We start with a table of 7 crystals that contain iridium. Its columns show the maximum zone-centre phonon frequency without LO shift and bulk modulus, each calculated with SevenNet at the SevenNet-l3i5 level.

| crystal | structure | max. phonon at Γ, no LO shift (cm⁻¹) | bulk modulus (GPa) |
|---|---|---|---|
| Ir2SiGe | Pmn2_1 | 389.1 | 172 |
| IrGe | C2/m | 256.0 | 194 |
| Co5Ir | C2/m | 305.6 | 217 |
| CuIr | P4/mmm | 192.7 | 218 |
| CoIrSi2 | P2_1 | 365.2 | 234 |
| ZrAlIr4 | F-43m | 247.7 | 268 |
| Ir3Si | Cu3Au type | 172.2 | 346 |

As a rule, crystals with a higher bulk modulus have a lower maximum zone-centre phonon frequency without LO shift, though there are exceptions. Compare CoIrSi2 with IrGe. Although CoIrSi2 has the higher bulk modulus of the two (234 GPa and 194 GPa), its maximum zone-centre phonon frequency without LO shift of 365.2 cm⁻¹ is higher than the 256.0 cm⁻¹ of IrGe.

Two crystals can share nearly the same bulk modulus and still differ in maximum zone-centre phonon frequency without LO shift: Co5Ir has 217 GPa and 305.6 cm⁻¹, while CuIr has 218 GPa and 192.7 cm⁻¹. The maximum zone-centre phonon frequency without LO shift ranges from 172.2 cm⁻¹ for Ir3Si up to 389.1 cm⁻¹ for Ir2SiGe.